Results for arsenic-doped crystals that contain germanium: distance to the site's neighbours, maximum gap near the Fermi level and substitution energy

The table lists the distance to the site's neighbours, maximum gap near the Fermi level and substitution energy of 16 arsenic-doped crystals that contain germanium, which we calculate with PBEsol in GPAW.

```
crystal,crystal structure,defect,mean distance to neighbours (Å),max. gap near the Fermi level (eV),substitution energy (eV)
Si5Ge2SnC4,R3,"As-doped, cell of 24 atoms",2.3544,0.25,-0.29
CdGeP2,I-42d,"As-doped, cell of 32 atoms",2.5133,0.73,0.13
ZnGeP2,I-42d,"As-doped, cell of 32 atoms",2.4176,1.05,0.22
Si9Ge,I-4,"As-doped, cell of 40 atoms",2.4325,0.46,0.37
Si5Ge,Pmma,"As-doped, cell of 48 atoms",2.4598,0.33,0.38
Si2Ge,Cm,"As-doped, cell of 24 atoms",2.4612,0.24,0.40
SiGe,P3m1,"As-doped, cell of 36 atoms",2.4569,0.24,0.51
Si3Ge5,Cm,"As-doped, cell of 32 atoms",2.4920,0.36,0.52
Si5Ge3,Pm,"As-doped, cell of 32 atoms",2.4533,0.43,0.52
Si7Ge3,R3m,"As-doped, cell of 30 atoms",2.4603,0.31,0.53
Si5Ge2,R3m,"As-doped, cell of 42 atoms",2.4422,0.25,0.57
SiGe3,Cm,"As-doped, cell of 36 atoms",2.4865,0.26,0.57
GeTe,R3m,"As-doped, +1% biaxial strain in the (0001) plane, cell of 32 atoms",2.7975,0.29,0.62
Ge6Te3SeS2,P1,"As-doped, cell of 24 atoms",2.6043,0.29,0.73
GeP,–,"As-doped, sheet, cell of 36 atoms",2.4485,1.19,1.22
SiGeS4,I-4,"As-doped, cell of 30 atoms",2.3964,0.85,1.83
```

Comparing the distance to the site's neighbours with the maximum gap near the Fermi level, we see no consistent pattern.

The defect energies refer to neutral defects, with atoms exchanged with the pure elements.